In a series of MACE calculations with MACE-MPA-0, the maximum zone-centre phonon frequency without LO shift and density were determined for 12 crystals that contain sulfur, and the table summarizes the outcome.

```
crystal,structure,"max. phonon at Γ, no LO shift (cm⁻¹)",density (g/cm³)
Ta2CS,Amm2,559,11.8
Zn2HgS3,P6_3mc,311,5.3
SiGeSn2S8,Imm2,361,3.7
Cd4Te2SeS,P3m1,243,5.2
Zn2TeS,P4/mmm,181,5.9
HfSi2GeS8,P3m1,489,1.8
CsLuCdS3,Cmcm,301,4.9
Fe2HgS4,spinel,368,5.9
BaSiSO2,P4/mmm,367,5.1
ZrHf2S6,Immm,267,5.8
LuTiSO2,P4/mmm,523,6.7
ZrIn2S2N2,P-6m2,569,5.3
```

Of all the crystals listed, Ta2CS shows the highest density (11.8 g/cm³) and HfSi2GeS8 the lowest (1.8 g/cm³). The values of maximum zone-centre phonon frequency without LO shift give no useful indication of the density within this set of crystals. Although the maximum zone-centre phonon frequency without LO shift is almost identical for Ta2CS (559 cm⁻¹) and ZrIn2S2N2 (569 cm⁻¹), their density differs markedly, at 11.8 g/cm³ against 5.3 g/cm³. Averaged over the 3 crystals that contain silicon, the density comes to 3.5 g/cm³, compared with 6.3 g/cm³ for the others.